Crystals of space group P6_3/mcm that contain antimony, with calculated net spin moment per atom and lattice parameter a

For 6 crystals of space group P6_3/mcm that contain antimony, the net spin moment per atom and lattice parameter a given here were computed at the PBE+U level using VASP. The mean atomic mass given in the table is derived from the composition alone.

```
crystal      net moment per atom (μB)  a (Å)  mean atomic mass (u)
Eu3ZrBi3Sb2                       0.8   9.85                 157.5
Eu5CuSb3                          3.9   9.57                 132.1
Gd3NbSb5                          0.8   9.32                 130.4
Eu5MgSb3                          4.0   9.79                 127.7
Gd3TiSb5                          0.8   9.30                 125.4
Gd3CrSb5                          2.1   9.24                 125.8
```

The largest lattice parameter a in the table belongs to Eu3ZrBi3Sb2 (9.85 Å), and the smallest to Gd3CrSb5 (9.24 Å). There is a general tendency for the lattice parameter a to increase along with the mean atomic mass, with some departures from it. The trend does not hold for Eu5CuSb3 and Eu5MgSb3. Although the mean atomic mass of Eu5CuSb3 is higher (132.1 u compared with 127.7 u), its lattice parameter a of 9.57 Å is smaller than the 9.79 Å of Eu5MgSb3. Splitting the table by whether the crystals contain gadolinium gives mean lattice parameters a of 9.29 Å for those 3 and 9.74 Å for the rest.